### Crystals that contain oxygen: band gaps

The table lists the band gaps of 10 crystals that contain oxygen, calculated with vdW-DF-cx in SIESTA 5.4.2. The structures come from a prior relaxation with PBE. The mean atomic mass does not come from the calculations. It follows from the formula.

| crystal | structure | mean atomic mass (u) | band gap (eV) |
|---|---|---|---|
| HfSn3O8 | Pm | 55.22 | 2.090 |
| La2VCrO6 | P4/mmm | 47.68 | 0.000 |
| CaFeSO | Cmc2_1 | 36.00 | 0.000 |
| NaCoO2 | P-3m1 | 28.48 | 0.784 |
| NaCoO2 | P6_3/mmc | 28.48 | 0.675 |
| FeNiC2O6 | R-3 | 23.46 | 0.000 |
| CO2 | C222_1 | 14.67 | 6.729 |
| NbIr2RuO8 | Cmm2 | 58.87 | 0.000 |
| LuTaO4 | P-4m2 | 69.99 | 1.986 |
| CrNiC2O6 | R-3 | 23.07 | 0.000 |

The table reveals no clear link between the band gap and the mean atomic mass.